Density of states near the Fermi level, net spin moment per atom and mean nearest-neighbour distance of films that contain iron

This table contains calculated values of the density of states near the Fermi level, net spin moment per atom and mean nearest-neighbour distance for 8 films that contain iron. The calculations were made with PBEsol in the unnamed plane-wave code.

| crystal | crystal structure | film | DOS within 0.2 eV of the Fermi level (states/eV per atom) | net moment per atom (μB) | mean nearest-neighbour distance (Å) |
|---|---|---|---|---|---|
| Fe2As(001) | P4/nmm | 5.8 Å | 0.73 | 1.258 | 2.4522 |
| MnFePdSi(110) | F-43m | 4.1 Å | 0.86 | 1.281 | 2.3998 |
| FeCo3(11-20) | P-6m2 | 6.1 Å | 0.97 | 1.962 | 2.3716 |
| Fe5Co2Ni3(110) | P2/m | 8.5 Å | 0.98 | 1.840 | 2.3879 |
| EuFe2As2(101) | I4/mmm | 11.0 Å | 1.50 | 1.654 | 2.4146 |
| RbFe2Bi2(101) | I4/mmm | 10.5 Å | 0.62 | 0.954 | 2.7170 |
| Fe5Ni2(100) | C2/m | 4.1 Å | 1.19 | 2.119 | 2.3637 |
| Fe2Co3Ge(10-10) | P-3m1 | 6.9 Å | 0.70 | 1.561 | 2.3385 |

A tendency is seen for the mean nearest-neighbour distance to be smaller in crystals whose net spin moment per atom is larger. FeCo3(11-20) does not follow this tendency. Compared with Fe2Co3Ge(10-10), it has the larger net spin moment per atom (1.962 μB against 1.561 μB), but the larger mean nearest-neighbour distance (2.3716 Å against 2.3385 Å). A mean nearest-neighbour distance of 2.7170 Å is calculated for RbFe2Bi2(101), the largest value in the table. The smallest, 2.3385 Å, belongs to Fe2Co3Ge(10-10).